### The maximum zone-centre phonon frequency without LO shift, volume per atom, minimum optical phonon frequency and formation energy of crystals of space group Cm that contain sulfur

The table below lists the maximum zone-centre phonon frequency without LO shift, volume per atom, minimum optical phonon frequency and formation energy of 7 crystals of space group Cm that contain sulfur, all of which I calculated with PBE+D3(BJ) in VASP.

```json
[
  {"crystal": "As2Se2S", "max. phonon at Γ, no LO shift (cm⁻¹)": 321, "volume per atom (Å³)": 22.2, "min. optical phonon at Γ (cm⁻¹)": 55.25, "formation energy (eV/atom)": -0.153},
  {"crystal": "Sn2SeS3", "max. phonon at Γ, no LO shift (cm⁻¹)": 320, "volume per atom (Å³)": 23.3, "min. optical phonon at Γ (cm⁻¹)": 64.60, "formation energy (eV/atom)": -0.483},
  {"crystal": "In4Se3S", "max. phonon at Γ, no LO shift (cm⁻¹)": 270, "volume per atom (Å³)": 28.5, "min. optical phonon at Γ (cm⁻¹)": 39.79, "formation energy (eV/atom)": -0.501},
  {"crystal": "GaInSeS", "max. phonon at Γ, no LO shift (cm⁻¹)": 300, "volume per atom (Å³)": 23.2, "min. optical phonon at Γ (cm⁻¹)": 75.04, "formation energy (eV/atom)": -0.566},
  {"crystal": "AlInS3", "max. phonon at Γ, no LO shift (cm⁻¹)": 426, "volume per atom (Å³)": 20.7, "min. optical phonon at Γ (cm⁻¹)": 43.45, "formation energy (eV/atom)": -0.851},
  {"crystal": "WMoSeS3", "max. phonon at Γ, no LO shift (cm⁻¹)": 438, "volume per atom (Å³)": 17.9, "min. optical phonon at Γ (cm⁻¹)": 134.12, "formation energy (eV/atom)": -0.885},
  {"crystal": "ZrHf2Se3S3", "max. phonon at Γ, no LO shift (cm⁻¹)": 310, "volume per atom (Å³)": 23.0, "min. optical phonon at Γ (cm⁻¹)": 53.60, "formation energy (eV/atom)": -1.509}
]
```

As far as I can see, the maximum zone-centre phonon frequency without LO shift tends to be lower where the volume per atom is larger, with some exceptions. For Sn2SeS3 and GaInSeS, the relation is reversed. The volume per atom of Sn2SeS3 is larger (23.3 Å³ against 23.2 Å³), but its maximum zone-centre phonon frequency without LO shift is higher (320 cm⁻¹ against 300 cm⁻¹). At the top of the range for volume per atom is In4Se3S with 28.5 Å³, and at the bottom is WMoSeS3 with 17.9 Å³.